Crystals of space group Amm2: transverse speed of sound and volume per atom

Here we collect the transverse speed of sound and volume per atom of 14 crystals of space group Amm2. The values come from calculations with PET-MAD-S 1.6, run in UPET.

```
crystal     transverse speed of sound (km/s)  volume per atom (Å³)
LiBC5                                   6.71                 8.812
Hf3Nb5C7N                               4.20                11.601
TaNbVCN2                                4.00                10.889
Ta2Si3Ge                                3.68                14.703
IrMoO5                                  3.51                12.929
TaWMoAs3                                3.09                16.573
MgRu6As2P2                              2.95                14.265
Al4Sb3As                                2.66                27.834
PtWMo2                                  2.43                15.562
SrCa3Zn2P4                              2.41                26.792
ScVPb2O6                                2.37                13.654
K8SbP5                                  2.31                31.425
Cu3SbS4                                 2.11                18.689
GaIn3Sb3As                              2.01                31.732
```

Crystals with a higher transverse speed of sound mostly have a smaller volume per atom. An exception is TaWMoAs3. Its transverse speed of sound of 3.09 km/s is higher than the 2.37 km/s of ScVPb2O6. Its volume per atom of 16.573 Å³ is larger than the 13.654 Å³ of ScVPb2O6. The transverse speed of sound of PtWMo2 (2.43 km/s) is close to that of SrCa3Zn2P4 (2.41 km/s). The volume per atom is not. It is 15.562 Å³ for PtWMo2 and 26.792 Å³ for SrCa3Zn2P4.